Here is a table of 14 copper interstitials with their maximum gap near the Fermi level and maximum shift of a host atom, all calculated with r2SCAN in VASP 6.6.1.

```
crystal    crystal structure                             defect  max. gap near the Fermi level (eV)  max. shift of a host atom (Å)
CdO                 wurtzite  Cu interstitial, cell of 37 atoms                                 0.4                          1.088
PbS                rock salt  Cu interstitial, cell of 33 atoms                                 0.6                          0.305
HfC              zinc blende  Cu interstitial, cell of 33 atoms                                 0.6                          0.117
SnC                   P6_3mc  Cu interstitial, cell of 33 atoms                                 0.8                          0.095
CdTe                wurtzite  Cu interstitial, cell of 37 atoms                                 1.0                          0.101
ZnCd3SeS3                R3m  Cu interstitial, cell of 33 atoms                                 1.2                          0.127
B4AsP3                  Amm2  Cu interstitial, cell of 33 atoms                                 1.3                          0.108
MgZnCd4S6               P3m1  Cu interstitial, cell of 37 atoms                                 1.3                          0.190
AgReO4                I4_1/a  Cu interstitial, cell of 25 atoms                                 1.5                          0.480
Zn2CdSeS2              I-4m2  Cu interstitial, cell of 31 atoms                                 1.5                          0.093
CaCN2                   R-3m  Cu interstitial, cell of 33 atoms                                 2.1                          0.151
MgSe               rock salt  Cu interstitial, cell of 55 atoms                                 2.3                          0.248
KH                 rock salt  Cu interstitial, cell of 33 atoms                                 2.4                          0.750
MgZn2S3                I-4m2  Cu interstitial, cell of 31 atoms                                 2.5                          0.093
```

For these crystals, knowing the maximum gap near the Fermi level does not help much in guessing the maximum shift of a host atom. Looking at the maximum gap near the Fermi level, the range runs from 0.4 eV for the Cu interstitial in CdO up to 2.5 eV for the Cu interstitial in MgZn2S3.